For 10 crystals that contain nickel, the Poisson's ratio and mean nearest-neighbour distance were calculated with EAM using LAMMPS. The results are given in the table below. Unlike the other columns, the mean atomic mass was derived from the chemical formula rather than from the calculations.

| crystal | structure | Poisson's ratio | mean nearest-neighbour distance (Å) | mean atomic mass (u) |
|---|---|---|---|---|
| CoNiPt2 | Cm | 0.3802 | 2.54 | 126.9 |
| FeNiPdPt | Pmmm | 0.3766 | 2.60 | 104.0 |
| AlNiWMo | F-43m | 0.3644 | 2.72 | 91.4 |
| Co3Ni3Pt2 | C2/m | 0.3566 | 2.54 | 92.9 |
| Co3Ni2Pd3 | Pmm2 | 0.3558 | 2.58 | 76.7 |
| Fe5Ni4Pt | Pmmm | 0.3517 | 2.50 | 70.9 |
| FeCo2Ni | P4mm | 0.3384 | 2.51 | 58.1 |
| CoNi4Cu2Pt | P3m1 | 0.3276 | 2.50 | 77.0 |
| Fe2Ni3 | R-3m | 0.3227 | 2.44 | 57.6 |
| Co2Ni3Cu3 | P4mm | 0.3063 | 2.50 | 60.6 |

On the whole, the mean atomic mass and the Poisson's ratio rose together: crystals whose mean atomic mass was higher mostly also had a higher Poisson's ratio. For CoNi4Cu2Pt and Fe5Ni4Pt, the relation was reversed: CoNi4Cu2Pt had the higher mean atomic mass (77.0 u, compared with 70.9 u), yet its Poisson's ratio (0.3276) was lower than that of Fe5Ni4Pt (0.3517).